Distance to the site's neighbours, substitution energy and density of states near the Fermi level of point defects in crystals that contain silicon

For 11 point defects in crystals that contain silicon, the distance to the site's neighbours, substitution energy and density of states near the Fermi level were calculated with r2SCAN using VASP, and the results are collected below.

| crystal | crystal structure | defect | mean distance to neighbours (Å) | substitution energy (eV) | DOS within 0.4 eV of the Fermi level (states/eV per atom) |
|---|---|---|---|---|---|
| YRh2Si2 | I4/mmm | Pt-doped, cell of 25 atoms | 2.440 | 0.169 | 0.416 |
| CoNiSi4 | P4/mmm | Cu-doped, cell of 24 atoms | 2.372 | 1.718 | 0.160 |
| Ta2Si | I4/mcm | Mn-doped, cell of 24 atoms | 2.570 | 1.413 | 0.569 |
| Si4GeC | P3m1 | Al-doped, cell of 24 atoms | 1.974 | 0.092 | 0.104 |
| Si4Ge3C | R3m | P-doped, cell of 32 atoms | 1.848 | 0.041 | 0.110 |
| WMoSi3Ge | P4mm | Pb-doped, cell of 24 atoms | 2.829 | 8.027 | 0.314 |
| CoNi3Si2 | Pmc2_1 | As-doped, cell of 24 atoms | 2.429 | 1.173 | 0.452 |
| Si3GeC2 | Cm | Al-doped, cell of 24 atoms | 1.997 | -0.435 | 0.092 |
| ZrCo2Si2 | I4/mmm | Bi-doped, cell of 25 atoms | 3.003 | 5.059 | 0.540 |
| Mo3Si | Fm-3m | Al-doped, cell of 32 atoms | 2.703 | 0.114 | 0.694 |
| YIr2Si2 | I4/mmm | Sn-doped, cell of 25 atoms | 2.594 | 1.994 | 0.297 |

The substitution energy mostly rises along with the distance to the site's neighbours. It does not hold for Al-doped Mo3Si and Cu-doped CoNiSi4. Here the crystal with the larger distance to the site's neighbours, Al-doped Mo3Si (2.703 Å against 2.372 Å), is also the one whose substitution energy is lower (0.114 eV against 1.718 eV).

The highest substitution energy belongs to Pb-doped WMoSi3Ge, and the lowest to Al-doped Si3GeC2. On average, the substitution energy comes to -0.101 eV for the 3 crystals that contain carbon and to 2.458 eV for the remaining ones. Each defect is neutral, and its energy is taken relative to the pure elements, with which atoms are exchanged.